Table of change in volume per atom and distance to the site's neighbours for aluminium-doped crystals that contain nitrogen

The table lists the change in volume per atom and distance to the site's neighbours of 6 aluminium-doped crystals that contain nitrogen, calculated with SevenNet-0+D3(BJ) in SevenNet.

```json
[
  {"crystal": "Ge3N4", "crystal structure": "P6_3/m", "defect": "Al-doped, cell of 28 atoms", "change in volume (%)": 0.506, "mean distance to neighbours (Å)": 1.85},
  {"crystal": "Ga3InN4", "crystal structure": "P6_3mc", "defect": "Al-doped, cell of 32 atoms", "change in volume (%)": -0.596, "mean distance to neighbours (Å)": 1.91},
  {"crystal": "Si3Ge3N8", "crystal structure": "Imm2", "defect": "Al-doped, cell of 28 atoms", "change in volume (%)": -0.371, "mean distance to neighbours (Å)": 1.97},
  {"crystal": "Sc2GaN3", "crystal structure": "P-3m1", "defect": "Al-doped, cell of 24 atoms", "change in volume (%)": -0.845, "mean distance to neighbours (Å)": 2.12},
  {"crystal": "Sc3In2N5", "crystal structure": "R-3m", "defect": "Al-doped, cell of 30 atoms", "change in volume (%)": -2.192, "mean distance to neighbours (Å)": 2.14},
  {"crystal": "Sc2InN3", "crystal structure": "P-3m1", "defect": "Al-doped, cell of 36 atoms", "change in volume (%)": -1.960, "mean distance to neighbours (Å)": 2.15}
]
```

Most crystals with a larger distance to the site's neighbours show a smaller change in volume per atom, although the pattern is not strict. Al-doped Si3Ge3N8 has a larger distance to the site's neighbours than Al-doped Ga3InN4 (1.97 Å against 1.91 Å), yet its change in volume per atom is larger: -0.371 % against -0.596 %. For the 3 crystals that contain scandium, the mean change in volume per atom comes to -1.666 %. The remaining crystals average -0.154 %. Of all entries, Al-doped Ge3N4 has the largest change in volume per atom, 0.506 %, and Al-doped Sc3In2N5 the smallest, -2.192 %.